Each row of the table is one of 9 films with (101) faces, and the columns give the work function and density of states near the Fermi level. These numbers were not measured but calculated, with HSE06 in the unnamed plane-wave code. These calculations did not relax the structures themselves. The structures had already been relaxed with r2SCAN.

| crystal | crystal structure | film | work function (eV) | DOS within 0.2 eV of the Fermi level (states/eV per atom) |
|---|---|---|---|---|
| V8Au(101) | I4/mmm | 11.6 Å | 3.717 | 0.778 |
| Cu2PS4(101) | I-42m | 13.8 Å | 6.260 | 0.645 |
| WGe2(101) | I4/mmm | 6.1 Å | 4.869 | 0.528 |
| Ti4AlRu5(101) | P4/mmm | 6.0 Å | 3.462 | 0.315 |
| Sc3AuRu2(101) | P4/mmm | 12.3 Å | 3.272 | 0.387 |
| NiPdSn4(101) | P4/mmm | 7.3 Å | 4.471 | 0.373 |
| Ta5W4Mo(101) | P4/mmm | 12.6 Å | 4.004 | 0.572 |
| VO2(101) | P4_2/mnm | 11.9 Å | 5.605 | 0.098 |
| Ti2N(101) | rutile | 10.2 Å | 2.994 | 0.583 |

The work function spans a range from 2.994 eV for Ti2N(101) up to 6.260 eV for Cu2PS4(101). These are the smallest and largest values in the table. In this table, the density of states near the Fermi level and the work function do not seem to be related in any clear way.